Below are calculated values of the densities of states near the Fermi level for 6 crystals of space group Pmc2_1. The method is AM05, and the program is VASP 6.6.1. All structures had first been relaxed with PBE. The mean atomic mass depends only on the formula, not on the calculations.

```
crystal   DOS within 0.2 eV of the Fermi level (states/eV per atom)  mean atomic mass (u)
ZnCuTe2                                                         0.6                 96.03
ZnCuS2                                                          0.7                 48.26
CoPtSiGe                                                        0.3                 88.68
ZnCuSe2                                                         0.6                 71.72
Pt2SiGe                                                         0.2                122.72
ZnCuO2                                                          0.8                 40.23
```

- The density of states near the Fermi level ranges from 0.2 states/eV per atom for Pt2SiGe to 0.8 states/eV per atom for ZnCuO2.
- Most crystals with a higher density of states near the Fermi level have a lower mean atomic mass. The rule is not strict.
- Compare ZnCuTe2 with CoPtSiGe. The density of states near the Fermi level is higher for ZnCuTe2 (0.6 states/eV per atom) than for CoPtSiGe (0.3 states/eV per atom). Still, the mean atomic mass of ZnCuTe2 is higher, at 96.03 u against 88.68 u.